In the following table you will find 9 crystals with the fluorite structure together with their formation energy and lattice parameter a. All of these numbers were calculated with WC in Quantum ESPRESSO 7.5.

```
crystal  formation energy (eV/atom)   a (Å)
SrH2                        -0.5541  5.7687
ZnIn2                        0.0369  6.5099
AlMo2                        0.8971  5.9107
ZnGa2                        0.0234  5.9751
NiSi2                       -0.4175  5.4030
GaIn2                        0.0482  6.7080
SiO2                        -1.7014  4.5539
WSi2                         0.4828  5.8526
CoSi2                       -0.5408  5.3218
```

Of all the crystals here, GaIn2 has the largest lattice parameter a (6.7080 Å), while SiO2 has the smallest (4.5539 Å). As a tendency, the lattice parameter a and the formation energy rise together in this table. ZnIn2 and AlMo2 go against this: with 6.5099 Å against 5.9107 Å, ZnIn2 has the larger lattice parameter a, while its formation energy (0.0369 eV/atom) is lower than that of AlMo2 (0.8971 eV/atom). Another case I want to point out involves ZnGa2 and WSi2. I obtain a lattice parameter a of 5.9751 Å for ZnGa2 and 5.8526 Å for WSi2, so ZnGa2 has the larger lattice parameter a. The formation energy of ZnGa2, however, is lower, with 0.0234 eV/atom for ZnGa2 against 0.4828 eV/atom for WSi2. Of the crystals in the table, 4 contain silicon. Their mean lattice parameter a is 5.2828 Å, while the others average 6.1745 Å.